Transverse speed of sound and bulk modulus of crystals of space group Cm

Below are the calculated transverse speed of sound and bulk modulus of 14 crystals of space group Cm. The calculations used PET-OMat-S as implemented in UPET 0.3.1.

\begin{tabular}{lrr}
\hline
crystal & transverse speed of sound (km/s) & bulk modulus (GPa) \\
\hline
ScAl3Ga2N6 & 4.66 & 170.5 \\
Si7C5 & 4.19 & 106.5 \\
VMoSiGe3 & 3.97 & 151.5 \\
Ta5NbC2N4 & 3.66 & 292.2 \\
HfTiSi3Ge & 3.46 & 121.6 \\
Al2Ga4As3P3 & 3.26 & 69.2 \\
Si3Ge3Sn2C2 & 3.23 & 85.6 \\
Al8GaInAs10 & 3.09 & 64.0 \\
Al2Ga3InAs5P & 2.87 & 61.5 \\
ZnBeTeS & 2.82 & 60.0 \\
Al3Ga3Sb2As4 & 2.80 & 56.5 \\
Ga3In2Sb3As2 & 2.19 & 44.4 \\
AlIn2BiAs2 & 1.96 & 45.0 \\
Cu3Sn2Sb2 & 1.45 & 68.0 \\
\hline
\end{tabular}

The highest bulk modulus in the table belongs to Ta5NbC2N4 (292.2 GPa), the lowest to Ga3In2Sb3As2 (44.4 GPa). There is a general tendency for a higher bulk modulus to go with a higher transverse speed of sound. The tendency does not hold for Cu3Sn2Sb2 and ZnBeTeS. Although the bulk modulus of Cu3Sn2Sb2 is higher (68.0 GPa compared with 60.0 GPa), its transverse speed of sound of 1.45 km/s is lower than the 2.82 km/s of ZnBeTeS. Likewise, Ta5NbC2N4 has the higher bulk modulus when set against Si7C5, at 292.2 GPa versus 106.5 GPa, while its transverse speed of sound, at 3.66 km/s, is lower than the 4.19 km/s of Si7C5. The mean bulk modulus is 161.4 GPa for the 3 crystals that contain carbon and 82.9 GPa for all other entries. With bulk moduli of 69.2 GPa and 68.0 GPa, Al2Ga4As3P3 and Cu3Sn2Sb2 are almost alike in this respect, but the transverse speed of sound is 3.26 km/s for Al2Ga4As3P3 and 1.45 km/s for Cu3Sn2Sb2.